### Table of distance to the site's neighbours and change in volume per atom for point defects in crystals that contain oxygen

SevenNet-l3i5 calculations in SevenNet supply the distance to the site's neighbours and change in volume per atom for the 9 point defects in crystals that contain oxygen of this table.

| crystal | crystal structure | defect | mean distance to neighbours (Å) | change in volume (%) |
|---|---|---|---|---|
| RhRuO4 | P2_1/c | 6.25% As | 2.19 | 4.143 |
| ReO3 | ReO3 type | F-doped, cell of 32 atoms | 2.00 | 0.675 |
| MgZnO2 | P3m1 | 12.5% N | 2.05 | 0.514 |
| TiWBi2O8 | C2 | 6.25% N | 1.96 | -0.647 |
| SiO2 | rutile | 6.25% F | 1.96 | 0.850 |
| ThO2 | I4/mmm | Cl-doped, −2% biaxial strain in the (001) plane, cell of 24 atoms | 2.56 | 2.673 |
| Ta2O5 | Cmmm | C-doped, cell of 28 atoms | 2.09 | 0.326 |
| LiNbO3 | R3c | Sc-doped, cell of 40 atoms | 2.14 | 1.843 |
| LiTaO3 | Cmcm | N-doped, cell of 30 atoms | 2.02 | -0.102 |

Crystals with a larger change in volume per atom tend to have a larger distance to the site's neighbours, though not in every case. SiO2 with 6.25% F has a larger change in volume per atom than C-doped Ta2O5 (0.850 % against 0.326 %). Its distance to the site's neighbours, at 1.96 Å, is nevertheless smaller than the 2.09 Å of C-doped Ta2O5. RhRuO4 with 6.25% As has the largest change in volume per atom in the table (4.143 %). The smallest belongs to TiWBi2O8 with 6.25% N (-0.647 %).